**Minimum optical phonon frequency and birefringence for a set of crystals that contain magnesium**

The minimum optical phonon frequency and birefringence in this table were calculated for 6 crystals that contain magnesium with PBE+D3(BJ). The calculations were run in VASP.

```
crystal	structure	min. optical phonon at Γ (cm⁻¹)	birefringence, extraordinary less ordinary index
MgCl2	R-3m	157	-0.07
MgCl2	CdI2 type	158	-0.07
MgCl2	fluorite	115	0.00
MgB2H8	P-3m1	-325	-0.04
MgBr2	CdI2 type	93	-0.09
MgB2Br8	P-3m1	-53	-0.12
```

- For the crystals listed, the minimum optical phonon frequency and the birefringence appear to be unrelated in any clear way.
- Among the 3 crystals that contain chlorine, the minimum optical phonon frequency averages 143 cm⁻¹, while the others average -95 cm⁻¹.
- The minimum optical phonon frequency is highest for MgCl2 (CdI2 type) and lowest for MgB2H8, with values of 158 cm⁻¹ and -325 cm⁻¹.

When reading the phonon table, a negative frequency should be taken as an imaginary one. Its presence means that this form of the structure is not stable.